Crystals that contain yttrium: linear thermal expansion coefficient at 300 K and shear modulus

Here are the linear thermal expansion coefficient at 300 K and shear modulus of 18 crystals that contain yttrium, as obtained from PBEsol calculations with VASP.

| crystal | structure | linear thermal expansion at 300 K (×10⁻⁶/K) | shear modulus (GPa) |
|---|---|---|---|
| YAu2Sn | Heusler | 14.94 | 18.3 |
| Y3In2Ag | P-3m1 | 12.56 | 24.0 |
| Y3InAg2 | P-3m1 | 13.92 | 25.9 |
| YTlSe2 | R-3m | 17.49 | 26.1 |
| CsYS2 | R-3m | 14.13 | 27.6 |
| YCu2Pb | Heusler | 18.21 | 29.9 |
| NaLi2Y3S6 | C2/m | 21.75 | 32.1 |
| Na3Lu2YS6 | C2/m | 17.00 | 33.6 |
| YRh | CsCl type | 9.52 | 37.3 |
| YScTa2O8 | P2 | 2.33 | 49.9 |
| RbYO2 | R-3m | 12.62 | 51.5 |
| YNi2 | cubic Laves | 12.06 | 52.8 |
| LuYPt2Sb2 | P-4m2 | 9.31 | 53.9 |
| YAs | rock salt | 10.09 | 54.4 |
| Y2PS | P4/mmm | 9.67 | 65.6 |
| YOF | R-3m | 11.61 | 68.0 |
| YScP2O8 | I-4m2 | 5.31 | 71.2 |
| YCo3B2 | P6/mmm | 7.59 | 132.0 |

The linear thermal expansion coefficient at 300 K and the shear modulus tend to move in opposite directions in this table. An exception to this is YOF compared with YScTa2O8. Its linear thermal expansion coefficient at 300 K is larger (11.61 ×10⁻⁶/K against 2.33 ×10⁻⁶/K), and still its shear modulus (68.0 GPa) is higher than that of YScTa2O8 (49.9 GPa). The comparison of NaLi2Y3S6 with Y3In2Ag likewise goes against the trend. The linear thermal expansion coefficient at 300 K of NaLi2Y3S6 is larger (21.75 ×10⁻⁶/K vs. 12.56 ×10⁻⁶/K), yet the shear modulus of NaLi2Y3S6 is higher (32.1 GPa vs. 24.0 GPa). Of all entries, YCo3B2 has the highest shear modulus (132.0 GPa), while the shear modulus of YAu2Sn is lowest (18.3 GPa).